# A table of surface energy, ionisation energy, electron affinity and minimum direct gap for films with (11-20) faces that contain arsenic

For this exercise we take 14 films with (11-20) faces that contain arsenic and tabulate their surface energy, ionisation energy, electron affinity and minimum direct gap, values that were calculated with PBE using Quantum ESPRESSO.

| crystal | crystal structure | film | surface energy (J/m²) | ionisation energy (eV) | electron affinity (eV) | minimum direct gap (eV) |
|---|---|---|---|---|---|---|
| Al4SbAs3(11-20) | R3m | 4.1 Å | 0.497 | 5.48 | 3.69 | 1.9 |
| Al2GaIn2As5(11-20) | R3m | 4.2 Å | 0.421 | 5.34 | 3.63 | 1.8 |
| Al2In3SbAs4(11-20) | R3m | 4.3 Å | 0.362 | 5.26 | 3.66 | 1.7 |
| AlGa2SbAs2(11-20) | P3m1 | 4.2 Å | 0.411 | 5.19 | 3.70 | 1.6 |
| Al2GaAsP2(11-20) | P3m1 | 7.9 Å | 0.753 | 5.46 | 4.20 | 1.5 |
| AlAs(11-20) | wurtzite | 6.1 Å | 0.692 | 5.45 | 4.45 | 1.4 |
| Al2Ga2AsP3(11-20) | R3m | 9.8 Å | 0.758 | 5.41 | 4.43 | 1.4 |
| AlGa2As2P(11-20) | P3m1 | 10.0 Å | 0.649 | 5.17 | 4.27 | 1.3 |
| Al4Sb2AsP(11-20) | R3m | 8.4 Å | 0.522 | 5.07 | 4.16 | 1.2 |
| In5As3P2(11-20) | R3m | 6.5 Å | 0.523 | 5.03 | 4.40 | 0.9 |
| Al3GaSb3As(11-20) | R3m | 10.8 Å | 0.504 | 4.82 | 4.23 | 0.9 |
| GaInAsN(11-20) | P3m1 | 5.6 Å | 0.068 | 4.78 | 4.56 | 0.7 |
| ZnSiAsP(11-20) | R3m | 3.9 Å | 0.380 | 4.86 | 4.37 | 0.6 |
| K4BeAsP(11-20) | R3m | 11.3 Å | 0.297 | 2.67 | 2.13 | 0.6 |

If we order the crystals by ionisation energy, the minimum direct gap mostly increases along the list, so a higher ionisation energy tends to come with a larger minimum direct gap. Al2GaAsP2(11-20) and Al2GaIn2As5(11-20) go against this tendency. Al2GaAsP2(11-20) has the higher ionisation energy (5.46 eV against 5.34 eV), yet its minimum direct gap is smaller: 1.5 eV against 1.8 eV. Among the crystals, 10 contain aluminium. Their mean minimum direct gap is 1.5 eV, against 0.7 eV for the others.